The energy above the bulk and mean nearest-neighbour distance shown for these 6 sheets that contain tungsten come from PET-OMat-S+D3(BJ) calculations run in UPET.

<table>
<tr><th>crystal</th><th>form</th><th>energy above the bulk (J/m²)</th><th>mean nearest-neighbour distance (Å)</th></tr>
<tr><td>WMoTe2S2</td><td>2 layers</td><td>0.5</td><td>2.505</td></tr>
<tr><td>WMoSe3S</td><td>single layer</td><td>0.5</td><td>2.470</td></tr>
<tr><td>WMo2Se3S3</td><td>single layer</td><td>0.5</td><td>2.443</td></tr>
<tr><td>W2MoS6</td><td>2 layers</td><td>0.5</td><td>2.404</td></tr>
<tr><td>W3TeS5</td><td>single layer</td><td>0.5</td><td>2.442</td></tr>
<tr><td>Cu2WSe2S2</td><td>single layer</td><td>0.4</td><td>2.297</td></tr>
</table>

Where the mean nearest-neighbour distance is larger, the energy above the bulk is usually higher as well. The mean nearest-neighbour distance ranges from 2.297 Å for Cu2WSe2S2 to 2.505 Å for WMoTe2S2.